**Table of distance to the site's neighbours, change in volume per atom and substitution energy for point defects in crystals that contain indium**

This report covers 10 point defects in crystals that contain indium. Their distance to the site's neighbours, change in volume per atom and substitution energy were obtained from PBEsol calculations carried out with VASP 6.6.1.

| crystal | crystal structure | defect | mean distance to neighbours (Å) | change in volume (%) | substitution energy (eV) |
|---|---|---|---|---|---|
| InCuSe2 | I-42d | Ca-doped, cell of 32 atoms | 2.77 | 0.90 | −1.655 |
| AlGaIn2Sb4 | Pmm2 | Mg-doped, cell of 32 atoms | 2.77 | −0.37 | −0.029 |
| In2Ni | I4/mcm | Au-doped, cell of 24 atoms | 2.81 | 2.16 | 0.091 |
| Li5In4 | P-3m1 | Pb-doped, cell of 36 atoms | 3.15 | 1.02 | 0.306 |
| In3Sb2As | P-3m1 | Ge-doped, cell of 24 atoms | 2.85 | −0.14 | 0.540 |
| Zr2InC | P6_3/mmc | B-doped, cell of 32 atoms | 2.33 | 0.90 | 1.209 |
| AlGa2In3As6 | P-4m2 | Si-doped, cell of 24 atoms | 2.50 | −0.34 | 1.336 |
| Ti2InN3 | P-3m1 | C-doped, cell of 24 atoms | 2.21 | 0.59 | 2.136 |
| AlGaIn2O6 | P-6m2 | Pb-doped, cell of 30 atoms | 2.32 | 2.07 | 2.529 |
| AlIn5N6 | Cm | Hg-doped, cell of 36 atoms | 2.28 | 0.45 | 3.246 |

Sorted from the largest distance to the site's neighbours to the smallest distance to the site's neighbours, the list starts with Pb-doped Li5In4 at 3.15 Å and ends with C-doped Ti2InN3 at 2.21 Å. Most crystals with a larger distance to the site's neighbours show a lower substitution energy, but this holds as a tendency rather than a rule. Compare Pb-doped Li5In4 with Ca-doped InCuSe2. Although Pb-doped Li5In4 has a larger distance to the site's neighbours (3.15 Å versus 2.77 Å), its substitution energy is higher (0.306 eV versus −1.655 eV). Likewise, Ge-doped In3Sb2As has a larger distance to the site's neighbours than Mg-doped AlGaIn2Sb4 (2.85 Å and 2.77 Å), whereas its substitution energy, 0.540 eV, is higher than the −0.029 eV of Mg-doped AlGaIn2Sb4. The defects are neutral, and their energies refer to atoms exchanged with the pure elements.